This table holds calculated densities of states near the Fermi level for 12 crystals that contain sodium. The calculations used PBE and were run in VASP 6.6.1. I took the structures from an earlier relaxation with PBEsol. Unlike the other columns, the mean atomic mass follows from the formula alone and needs no calculation.

| crystal | mean atomic mass (u) | DOS within 0.2 eV of the Fermi level (states/eV per atom) |
|---|---|---|
| Na2HgSn (F-43m) | 91.3 | 0.16 |
| NaLaZn2Ag2 (Cm) | 84.7 | 0.62 |
| NaAuCl2 (Amm2) | 72.7 | 0.08 |
| Na2TaOsO6 (R-3) | 51.3 | 0.44 |
| Na2NbOsO6 (R-3) | 42.5 | 0.41 |
| Na6GeTe (Pmmm) | 42.3 | 0.27 |
| NaLaTiNbO6 (F-43m) | 39.9 | 0.21 |
| Na2VOsO6 (R-3) | 38.3 | 0.34 |
| NaMnP (P4/nmm) | 36.3 | 0.52 |
| Na6TeC (Pmmm) | 34.7 | 0.26 |
| Na6GeS (P-6m2) | 30.3 | 0.27 |
| Na6SeC (P-6m2) | 28.6 | 0.22 |

In this set, NaLaZn2Ag2 has the highest density of states near the Fermi level and NaAuCl2 the lowest density of states near the Fermi level, with values of 0.62 states/eV per atom and 0.08 states/eV per atom. I see no clear connection between the mean atomic mass and the density of states near the Fermi level of these crystals. Along Na2VOsO6 0.34 states/eV per atom, Na2NbOsO6 0.41 states/eV per atom, Na2TaOsO6 0.44 states/eV per atom, where one element moves down its group, the density of states near the Fermi level rises step by step.